**Minimum direct gap, lattice parameter b, density and lattice parameter c across crystals of space group Pca2_1**

This screening covered 6 crystals of space group Pca2_1. Their minimum direct gap, lattice parameter b, density and lattice parameter c were computed with PBE in the unnamed code and are collected in the table.

| crystal | minimum direct gap (eV) | b (Å) | density (g/cm³) | c (Å) |
|---|---|---|---|---|
| LiSiNO | 5.417 | 6.41 | 2.688 | 4.7892 |
| HfO2 | 4.585 | 5.07 | 10.213 | 5.1014 |
| ZrO2 | 3.977 | 5.10 | 5.880 | 5.1280 |
| HfS2 | 1.488 | 6.08 | 6.723 | 6.1703 |
| ZrS2 | 1.202 | 6.12 | 4.237 | 6.1838 |
| TiS2 | 0.516 | 5.88 | 3.537 | 5.8792 |

- The lattice parameter b ranges from 5.07 Å for HfO2 to 6.41 Å for LiSiNO.
- Where the lattice parameter b is larger, the density is usually lower.
- The trend has exceptions. HfS2 has a larger lattice parameter b than ZrO2 (6.08 Å against 5.10 Å), yet its density, 6.723 g/cm³, is higher than that of ZrO2, 5.880 g/cm³.
- HfO2 and ZrO2 have nearly the same lattice parameter b (5.07 Å and 5.10 Å), but their density differs clearly: 10.213 g/cm³ against 5.880 g/cm³.